Calculated defect formation energy and density of states near the Fermi level of point defects in crystals that contain tantalum

Using GPAW 26.7.0 with PBEsol, I obtained defect formation energy and density of states near the Fermi level for 10 point defects in crystals that contain tantalum. These are listed in the table.

```
crystal    crystal structure                                             defect  defect formation energy (eV)  DOS within 0.4 eV of the Fermi level (states/eV per atom)
TaSi2                 P6_422                       Ta vacancy, cell of 26 atoms                          3.57                                                       0.29
TaCo2Rh               P4/mmm                       Co vacancy, cell of 31 atoms                          2.20                                                       0.97
TaNb5C2N4                 Cm         Nb vacancy (site 5 of 5), cell of 23 atoms                          3.77                                                       0.35
TaNb2N3                 Amm2                       Ta vacancy, cell of 29 atoms                          3.66                                                       0.24
TaNbAl6                 C2/m                   C interstitial, cell of 25 atoms                          1.70                                                       0.22
HfTa2NbC4               P2/m  Hf-on-Ta antisite (site 2 of 2), cell of 32 atoms                         -0.50                                                       0.30
TaNb3N4                   C2                Nb-on-Ta antisite, cell of 32 atoms                         -0.05                                                       0.11
TiTaNbC3                P3m1                Ti-on-Nb antisite, cell of 24 atoms                         -0.67                                                       0.31
TaNbSe2S2                  –          Se-on-S antisite, sheet, cell of 36 atoms                          0.41                                                       0.50
Ta2NbSi6                C222                       Nb vacancy, cell of 35 atoms                          3.93                                                       0.30
```

Of all the crystals, the Co vacancy in TaCo2Rh has the highest density of states near the Fermi level, at 0.97 states/eV per atom, and the Nb-on-Ta antisite in TaNb3N4 has the lowest, at 0.11 states/eV per atom. Comparing the defect formation energy with the density of states near the Fermi level, I find no consistent pattern. I treat the defects as neutral and give their energies for exchange of atoms with the pure elements.